## Crystals of four elements: calculated mean nearest-neighbour distance and Poisson's ratio

For this exercise we took 8 crystals of four elements and calculated their mean nearest-neighbour distance and Poisson's ratio with MACE-MPA-0, using MACE 0.3.16. The results are in the table.

| crystal | structure | mean nearest-neighbour distance (Å) | Poisson's ratio |
|---|---|---|---|
| Sc2AlInS6 | R3 | 2.473 | 0.32 |
| V2SiS2N2 | P-6m2 | 2.067 | 0.31 |
| Ba2ZrTiSe6 | Fm-3m | 2.762 | 0.31 |
| CsSbH2O4 | P2_1 | 1.525 | 0.31 |
| NiPdSiGe | Pmc2_1 | 2.367 | 0.31 |
| Al3Ga3As2P4 | Cm | 2.400 | 0.30 |
| Sr2RuPbO6 | P4/mmm | 2.189 | 0.29 |
| HfCoNiSi2 | Cccm | 2.372 | 0.28 |

We also compared the Poisson's ratio with the mean nearest-neighbour distance, but in this table the two showed no clear relation. Of all the crystals, Sc2AlInS6 had the highest Poisson's ratio (0.32), while HfCoNiSi2 had the lowest (0.28).